## Crystals that contain oxygen, with calculated minimum direct gaps

Values of minimum direct gaps for 13 crystals that contain oxygen. They were calculated in Quantum ESPRESSO with PBE. The calculations use structures relaxed beforehand with PBEsol. The mean atomic mass is not a calculated result. It follows from the formula. Some of these crystals exist only on paper. Calculations of this kind cannot tell which ones can be made.

```
crystal     structure  mean atomic mass (u)  minimum direct gap (eV)
ScAlO3            R3c                    24                    4.885
YScAl2O6           R3                    28                    4.530
LaScO3         P2_1/m                    46                    4.021
YNbO4            P2/c                    41                    3.760
La3YAl4O12      Im-3m                    40                    3.437
Ca2GeO4        P6_3mc                    31                    3.025
ScNbPb2O6        Pmm2                    65                    2.393
AlAgO2           R-3m                    42                    2.047
TiO2         fluorite                    27                    1.865
NaLaGe2O6       I-42m                    40                    1.455
AlCoO3            R-3                    27                    1.392
LiCoO2           R-3m                    24                    1.023
In2O3            Pnma                    56                    0.450
```

ScAlO3 has the largest minimum direct gap in the table, 4.885 eV. In2O3 has the smallest minimum direct gap, 0.450 eV. Sorting by minimum direct gap does not put the mean atomic mass in any clear order. Crystals that contain scandium number 4. On average their minimum direct gap is 3.957 eV. For the remaining crystals it is 2.050 eV.